The table below collects the calculated entropy at 298 K, maximum zone-centre phonon frequency without LO shift and linear thermal expansion coefficient at 300 K of 10 crystals that contain phosphorus, obtained with PBEsol in VASP 6.6.1.

| crystal | entropy at 298 K (J/(K·mol of atoms)) | max. phonon at Γ, no LO shift (cm⁻¹) | linear thermal expansion at 300 K (×10⁻⁶/K) |
|---|---|---|---|
| Al3As2P (I-4m2) | 25.5 | 422.72 | 3.57 |
| InB3P4 (I-42m) | 16.1 | 723.99 | 3.78 |
| Al2InAs2P (I-4m2) | 29.4 | 397.13 | 3.96 |
| InP (wurtzite) | 32.5 | 326.39 | 4.24 |
| In3AsP2 (Imm2) | 34.6 | 321.78 | 4.69 |
| MoP (WC type) | 20.5 | 411.83 | 5.17 |
| BaIr2P2 (I4/mmm) | 33.4 | 428.95 | 9.06 |
| KSnP (P6_3mc) | 37.7 | 310.90 | 15.88 |
| NaCaP (P-62m) | 30.4 | 292.43 | 18.90 |
| GaP (rock salt) | 35.1 | 160.40 | 19.12 |

Between GaP and InB3P4 lies the full spread in maximum zone-centre phonon frequency without LO shift, from 160.40 cm⁻¹ to 723.99 cm⁻¹. Broadly, the maximum zone-centre phonon frequency without LO shift and the linear thermal expansion coefficient at 300 K move in opposite directions, with some exceptions. One exception is BaIr2P2: its maximum zone-centre phonon frequency without LO shift is higher than that of Al2InAs2P (428.95 cm⁻¹ against 397.13 cm⁻¹), yet its linear thermal expansion coefficient at 300 K, 9.06 ×10⁻⁶/K, is larger than that of Al2InAs2P, 3.96 ×10⁻⁶/K.